The rows hold 8 crystals of three elements. Their effective electron mass and band gap are calculated values, obtained with LDA in SIESTA. All crystal structures had been relaxed with r2SCAN+D3(BJ) before these calculations.

```
crystal    structure  electron mass (mₑ)  band gap (eV)
ZnH6C2        P2_1/c               0.647           4.22
FeC5O5          C2/c               4.756           3.62
HfSn4Se10      P-3m1               0.394           0.46
CrGeTe3          R-3               0.330           0.35
Hf2Se3S           Pm               0.438           0.45
AlAuF4          Cmmm               0.742           0.56
Si3GeS8        I-42m               0.525           0.99
Sb4Se3S3      Pmn2_1               0.367           0.88
```

Effective electron mass and band gap go together, as a rule. A larger effective electron mass mostly comes with a larger band gap. Hf2Se3S breaks the tendency. With 0.438 mₑ, its effective electron mass is larger than the 0.367 mₑ of Sb4Se3S3. Its band gap of 0.45 eV is smaller than the 0.88 eV of Sb4Se3S3. Here too the tendency fails. The effective electron mass of AlAuF4 (0.742 mₑ) is larger than that of Si3GeS8 (0.525 mₑ), but the band gap of AlAuF4 (0.56 eV) is smaller than that of Si3GeS8 (0.99 eV).

With LDA, expect band gaps that are usually too small compared with measurement.